## Computed work function and mean nearest-neighbour distance across films with (010) faces

We report the work function and mean nearest-neighbour distance of 12 films with (010) faces. The values were obtained from PBEsol calculations in VASP.

```
crystal         crystal structure                    film  work function (eV)  mean nearest-neighbour distance (Å)
Ta3CN2(010)                  Imm2                   9.0 Å               4.679                                2.039
Al5Cu4Au(010)                  Cm                   4.1 Å               4.674                                2.507
Mn3AuPd2(010)                Cmmm                  18.1 Å               4.435                                2.682
RuSb2(010)                   Pnnm                  13.3 Å               4.670                                2.585
MgGaIn(010)                     –  9 Å, Ga at the surface               3.896                                2.815
W3Mo2(010)                   Fmmm                   4.5 Å               4.626                                2.573
FeB4(010)                    Pnnm                   5.3 Å               5.893                                1.729
AlNi2As(010)               Pmc2_1                   5.6 Å               4.581                                2.315
Al2WMoSi2(010)                  –  8 Å, Al at the surface               3.322                                2.587
PdSi(010)                    Pnma                   3.4 Å               4.684                                2.327
CoAs2(010)                 P2_1/c                   8.7 Å               4.948                                2.266
PdPtSiGe(010)              P2_1/m                   5.4 Å               4.708                                2.411
```

FeB4(010) shows the largest work function, 5.893 eV. At the other end, Al2WMoSi2(010) has the smallest work function, 3.322 eV. On the whole, the work function and the mean nearest-neighbour distance move in opposite directions, with a larger work function mostly matching a smaller mean nearest-neighbour distance. A departure from this pattern appears for Al5Cu4Au(010) and AlNi2As(010). The work function is larger for Al5Cu4Au(010) (4.674 eV) than for AlNi2As(010) (4.581 eV), yet the mean nearest-neighbour distance is larger for Al5Cu4Au(010) (2.507 Å) than for AlNi2As(010) (2.315 Å). The work function is almost equal for Ta3CN2(010) (4.679 eV) and RuSb2(010) (4.670 eV), whereas the mean nearest-neighbour distance is 2.039 Å and 2.585 Å, respectively.